Worked example: defect formation energy, maximum shift of a host atom and outward shift of the neighbours of tungsten vacancies in crystals that contain tellurium

Here we look at 7 tungsten vacancies in crystals that contain tellurium. Their defect formation energy, maximum shift of a host atom and outward shift of the neighbours were calculated with PBE+D3(BJ), using the unnamed code, and are collected in the table.

```
crystal,crystal structure,defect,defect formation energy (eV),max. shift of a host atom (Å),mean outward shift of neighbours (Å)
W3MoTe4S4,Pm,"W vacancy (next to 2 Mo, 1 S and 5 Te), cell of 23 atoms",2.0,0.42,-0.021
W2Mo2TeSe7,P3m1,"W vacancy (site 2 of 2), cell of 35 atoms",4.9,0.05,-0.013
WMoTe4,P2_1/m,"W vacancy, cell of 23 atoms",1.8,0.43,-0.004
NbWTeSe3,P3m1,"W vacancy, cell of 23 atoms",4.5,0.08,0.017
NbWTeS3,P3m1,"W vacancy, cell of 23 atoms",6.0,0.09,0.024
W2Te3Se,Pm,"W vacancy (site 3 of 4), cell of 23 atoms",1.9,0.58,0.031
WTe2,Pmn2_1,"W vacancy (site 1 of 2), cell of 23 atoms",1.5,0.93,0.044
```

- In this set, no crystal has a maximum shift of a host atom above that of the W vacancy in WTe2 (0.93 Å), and none has one below that of the W vacancy in W2Mo2TeSe7 (0.05 Å).
- On the whole, the maximum shift of a host atom decreases as the defect formation energy increases.
- Not every pair follows this. Although the W vacancy in NbWTeS3 has a higher defect formation energy than the W vacancy in W2Mo2TeSe7 (6.0 eV against 4.9 eV), its maximum shift of a host atom is larger (0.09 Å against 0.05 Å).